## Crystals that contain aluminium: band gap and mean nearest-neighbour distance

The table below lists the band gap and mean nearest-neighbour distance of 8 crystals that contain aluminium, as calculated with CAM-B3LYP in VASP 6.6.1.

```
crystal            band gap (eV)  mean nearest-neighbour distance (Å)
ZnAlCdAgS4 (I-4)           5.479                                2.348
AlCd2AgS4 (I-42m)          5.213                                2.375
AlCuSe2 (I-42d)            5.011                                2.416
AlAgS2 (P3m1)              5.660                                2.419
Al2GaAg3S6 (P31m)          5.156                                2.419
Al2CuAuSe4 (I-4)           4.419                                2.437
AlAuSe2 (I-42d)            3.761                                2.462
MgZrAlIr (F-43m)           3.787                                2.770
```

The mean nearest-neighbour distance ranges from 2.348 Å for ZnAlCdAgS4 to 2.770 Å for MgZrAlIr. On the whole, crystals with a larger band gap have a smaller mean nearest-neighbour distance. The tendency does not hold in every case. Compare AlAgS2 and AlCd2AgS4: the former has the larger band gap (5.660 eV against 5.213 eV), but its mean nearest-neighbour distance is larger (2.419 Å against 2.375 Å).